**Data for crystals that contain germanium: calculated formation energy and density of states near the Fermi level**

We calculated the formation energy and density of states near the Fermi level of 10 crystals that contain germanium with PBEsol. The calculations were run in GPAW, and the results are collected in the table below. Whether all of these crystals can be prepared is not something these calculations can answer. Some are known only from calculations.

| crystal | formation energy (eV/atom) | DOS within 0.2 eV of the Fermi level (states/eV per atom) |
|---|---|---|
| GeO2 (fluorite) | -1.1097 | 0.026 |
| NiGe (zinc blende) | 0.3115 | 0.524 |
| Ti2SiGe (Pmc2_1) | -0.7486 | 0.287 |
| Ru4GeSn (P-6m2) | 0.1897 | 1.432 |
| TaGe2Pb (P-4m2) | 0.7087 | 0.616 |
| Nb3Co3Si2GeSn (Pm) | -0.3397 | 0.841 |
| ZnSi2GeN4 (I-4) | -0.4926 | 0.110 |
| Hf3Ge2SnC2 (Pmm2) | 0.1583 | 0.471 |
| CoGe (P6_3/mmc) | 0.2469 | 0.940 |
| GeBiTe2 (R-3m) | -0.0607 | 0.482 |

The density of states near the Fermi level and the formation energy tend to go together here. Where the density of states near the Fermi level is higher, the formation energy is mostly higher as well. Ru4GeSn and TaGe2Pb show an exception. The density of states near the Fermi level is higher for Ru4GeSn (1.432 states/eV per atom, against 0.616 states/eV per atom for TaGe2Pb), yet the formation energy of Ru4GeSn is lower: 0.1897 eV/atom against 0.7087 eV/atom.